## Calculated electron affinity and band gap of sheets that contain hafnium

Here 17 sheets that contain hafnium are set out with their electron affinity and band gap. None of these figures is measured: each was computed with HSE06 in VASP. All geometries were taken from earlier relaxations with PBE.

\begin{tabular}{lrr}
\hline
crystal & electron affinity (eV) & band gap (eV) \\
\hline
HfS3 & 4.55 & 2.046 \\
Hf3Te2SeS3 & 4.59 & 0.850 \\
Hf3TeS5 & 4.73 & 0.801 \\
Hf3TeSe5 & 4.73 & 0.847 \\
Hf3Se5S & 4.79 & 1.429 \\
Hf6TeSe10S & 4.80 & 1.178 \\
Hf4Se7S & 4.81 & 1.351 \\
Zr3HfTe4Se4 & 4.82 & 0.221 \\
ZrHf3Se8 & 4.85 & 1.268 \\
Zr2Hf2Se5S3 & 4.93 & 1.394 \\
Zr2Hf2TeSe3S4 & 4.97 & 1.005 \\
ZrHfSe2S2 & 4.98 & 1.416 \\
ZrHfS4 & 5.00 & 2.025 \\
ZrHfSeS3 & 5.04 & 1.661 \\
ZrHfTeSeS2 & 5.04 & 0.665 \\
Hf2TiSeS5 & 5.20 & 1.242 \\
HfSn3Se2S6 & 5.72 & 1.400 \\
\hline
\end{tabular}

Setting the electron affinity against the band gap, we find no consistent pattern in these crystals. Looking down the electron affinity column, the values run from 4.55 eV for HfS3 up to 5.72 eV for HfSn3Se2S6. The electron affinity hardly distinguishes Hf3Se5S (4.79 eV) from Zr3HfTe4Se4 (4.82 eV), yet their band gaps differ markedly, at 1.429 eV and 0.221 eV.